Below are calculated surface energy and mean nearest-neighbour distance for 8 films that contain carbon. The method throughout is PBEsol, and the code is Quantum ESPRESSO 7.5.

```
crystal,crystal structure,film,surface energy (J/m²),mean nearest-neighbour distance (Å)
TiSi3C4(11-20),P3m1,4.7 Å,2.58,1.837
Ta3V2C5(001),Immm,23.0 Å,3.83,2.135
Ti2CN(100),Pmmn,7.5 Å,3.49,2.036
Zr2CO(110),P4/mmm,6.9 Å,1.48,2.240
TiSiC2(11-20),P6_3mc,7.9 Å,1.99,1.878
ScNbC2(11-20),R-3m,7.9 Å,3.27,2.154
VMoC2(10-10),R-3m,4.3 Å,3.29,1.951
TiNbC2(10-10),R-3m,5.4 Å,4.03,2.010
```

We see no clear connection between the mean nearest-neighbour distance and the surface energy in these crystals. The surface energy ranges from 1.48 J/m² for Zr2CO(110) up to 4.03 J/m² for TiNbC2(10-10).